**Density of states near the Fermi level and distance to the site's neighbours of niobium-doped crystals**

Each of the 14 niobium-doped crystals below appears with its density of states near the Fermi level and distance to the site's neighbours. The values come from calculations with PBE in VASP.

| crystal | crystal structure | defect | DOS within 0.4 eV of the Fermi level (states/eV per atom) | mean distance to neighbours (Å) |
|---|---|---|---|---|
| RuWO5 | Pmma | Nb-doped, cell of 28 atoms | 0.2 | 1.94 |
| ReWO6 | P4/mmm | Nb-doped, cell of 32 atoms | 0.1 | 1.96 |
| TiN | rock salt | Nb-doped, cell of 32 atoms | 0.4 | 2.17 |
| ZrTi2VC4 | Pmmm | Nb-doped, cell of 32 atoms | 0.3 | 2.20 |
| HfTi2N3 | P-3m1 | Nb-doped, cell of 24 atoms | 0.4 | 2.23 |
| Ta3CN2 | P-6m2 | Nb-doped, cell of 24 atoms | 0.4 | 2.24 |
| Ta2W3N5 | P-6m2 | Nb-doped, cell of 40 atoms | 0.4 | 2.25 |
| HfTiCN | P4/mmm | Nb-doped, cell of 32 atoms | 0.3 | 2.26 |
| Hf3N2 | R-3m | Nb-doped, cell of 35 atoms | 0.4 | 2.29 |
| TaCo2 | cubic Laves | Nb-doped, cell of 24 atoms | 1.5 | 2.82 |
| Ta | bcc | Nb-doped, cell of 32 atoms | 1.3 | 2.86 |
| TiAl | P-3m1 | Nb-doped, cell of 36 atoms | 0.8 | 2.90 |
| Ta2Si | I4/mcm | Nb-doped, cell of 24 atoms | 0.6 | 3.03 |
| Zr2Rh3Mo | R-3m | Nb-doped, −1.5% biaxial strain in the (0001) plane, cell of 24 atoms | 0.9 | 3.07 |

Nb-doped TaCo2 has the highest density of states near the Fermi level in the table, 1.5 states/eV per atom, and Nb-doped ReWO6 the lowest, 0.1 states/eV per atom. Crystals with a larger distance to the site's neighbours tend to have a higher density of states near the Fermi level as well.

Compare Nb-doped HfTiCN with Nb-doped TiN: the distance to the site's neighbours of Nb-doped HfTiCN, 2.26 Å, exceeds that of Nb-doped TiN, 2.17 Å, yet the density of states near the Fermi level of Nb-doped HfTiCN, 0.3 states/eV per atom, is lower than the 0.4 states/eV per atom of Nb-doped TiN. The 3 crystals that contain tungsten have a mean density of states near the Fermi level of 0.2 states/eV per atom, the others one of 0.7 states/eV per atom.